Each row gives one of 19 films with (010) faces, with the band gap, mean nearest-neighbour distance, electron affinity and surface energy calculated with r2SCAN in VASP 6.6.1.

```
crystal,crystal structure,film,band gap (eV),mean nearest-neighbour distance (Å),electron affinity (eV),surface energy (J/m²)
K4HfCS6(010),Imm2,11.3 Å,2.078,2.3781,3.007,0.24
Na3PN2O6(010),Imm2,10.5 Å,2.805,1.6017,2.799,0.25
GeSnTe2(010),Cm,6.4 Å,0.671,2.7504,4.189,0.34
Ag2SO4(010),Fddd,11.3 Å,1.704,1.7312,4.684,0.38
NaMoO3F(010),P2_1/m,7.4 Å,3.565,1.8991,4.934,0.41
Cu2SnS3(010),Cc,17.5 Å,0.241,2.2974,4.767,0.51
Ga4Sb3As(010),Cm,10.6 Å,0.761,2.5434,4.042,0.56
CaCd2C3N6(010),C2/m,5.3 Å,2.711,1.4814,2.643,0.57
Al4GaSb5(010),Imm2,10.9 Å,0.807,2.6577,4.175,0.65
AlIn2P3(010),Cc,10.5 Å,1.867,2.4050,3.679,0.72
Al3Ga3Sb2As3P(010),Cm,6.1 Å,0.596,2.4516,4.829,0.74
CdP2(010),Pna2_1,5.5 Å,1.105,2.3213,3.412,0.75
TaNbO5(010),P2_1/m,9.6 Å,2.482,1.8766,3.971,0.88
NbAlO4(010),P2_12_12,4.9 Å,2.946,1.8318,3.846,1.17
CaLiN(010),Pnma,5.4 Å,0.855,2.0880,2.464,1.18
SiGeO4(010),Cmmm,12.3 Å,3.046,1.7901,5.089,1.26
AlAgO2(010),Pna2_1,3.4 Å,1.936,1.8121,4.368,1.47
GaAlN2(010),Cm,7.9 Å,2.642,1.8565,3.267,2.25
Sc5GaN6(010),C2/m,9.4 Å,1.317,2.0780,2.356,2.74
```

The largest band gap is found for NaMoO3F(010) and the smallest for Cu2SnS3(010), with 3.565 eV and 0.241 eV. The band gap mostly falls as the mean nearest-neighbour distance rises across the table. NaMoO3F(010) has a larger mean nearest-neighbour distance than Ag2SO4(010) (1.8991 Å against 1.7312 Å). Its band gap, at 3.565 eV, is nevertheless larger than the 1.704 eV of Ag2SO4(010). Crystals that contain oxygen, 7 in number, average 2.641 eV in band gap. The remaining ones average 1.304 eV.